Below are 9 crystals that contain lead. Their density and volume per atom come from calculations with PBE+D3(BJ) in GPAW. The mean atomic mass follows from the formula alone. It is not a result of the calculations.

| crystal | structure | mean atomic mass (u) | density (g/cm³) | volume per atom (Å³) |
|---|---|---|---|---|
| ZnPbTeSe | R3m | 120 | 6.37 | 31.212 |
| CdPbSe2 | P-6m2 | 119 | 5.93 | 33.417 |
| CdPbSeS | P-6m2 | 108 | 5.56 | 32.133 |
| Sr3PbO | Pm-3m | 97 | 5.95 | 27.150 |
| SnPbO2 | P4/nmm | 89 | 7.88 | 18.857 |
| Sn3PbO4 | Amm2 | 78 | 7.24 | 17.974 |
| SiPbCS | R3m | 70 | 5.34 | 21.705 |
| ZrGePb2O6 | Pmm2 | 67 | 8.13 | 13.764 |
| SiPbCl6 | P312 | 56 | 3.16 | 29.391 |

In the table, the volume per atom ranges from 13.764 Å³ for ZrGePb2O6 to 33.417 Å³ for CdPbSe2. So CdPbSe2 has the largest volume per atom and ZrGePb2O6 the smallest volume per atom. There is a trend in the table. Crystals with a higher mean atomic mass tend to have a larger volume per atom. SnPbO2 and SiPbCl6 go against this trend. The mean atomic mass of SnPbO2 is higher (89 u against 56 u). But its volume per atom is smaller (18.857 Å³ against 29.391 Å³).